The table below lists the elastic constant C12, mean nearest-neighbour distance, minimum optical phonon frequency and formation energy of 8 crystals of space group P3m1, as calculated with PET-MAD-S 1.6 in UPET.

\begin{tabular}{lrrrr}
\hline
crystal & C12 (GPa) & mean nearest-neighbour distance (Å) & min. optical phonon at Γ (cm⁻¹) & formation energy (eV/atom) \\
\hline
HfHgSbN & 32.38 & 2.275 & 32.89 & 0.154 \\
Si6Ge9Sn & 46.09 & 2.423 & 31.63 & 0.044 \\
Al3CuIrMo3 & 111.61 & 2.577 & 91.51 & -0.164 \\
Mg2Hg4Te3S3 & 33.83 & 2.643 & 14.91 & -0.605 \\
Mg3Zn3Te5Se & 29.17 & 2.658 & 24.07 & -0.843 \\
Zn5Cd3S8 & 51.57 & 2.375 & 22.44 & -0.921 \\
TaNbN & 149.04 & 2.177 & 53.93 & -0.939 \\
HfTiTaN3 & 129.60 & 2.177 & 95.14 & -1.648 \\
\hline
\end{tabular}

A higher elastic constant C12 is usually accompanied by a smaller mean nearest-neighbour distance in this table. Not every pair follows the trend. Al3CuIrMo3, whose elastic constant C12 is higher than that of HfHgSbN (111.61 GPa versus 32.38 GPa), has a mean nearest-neighbour distance of 2.577 Å, which is larger than the 2.275 Å found for HfHgSbN. At the upper end of the range of elastic constants C12 stands TaNbN with 149.04 GPa, and at the lower end Mg3Zn3Te5Se with 29.17 GPa. Those 3 crystals in the table that contain nitrogen average 103.67 GPa in elastic constant C12, while the others average 54.45 GPa. Calculations of this kind do not show whether all of these crystals can be made, and some of them exist only on paper.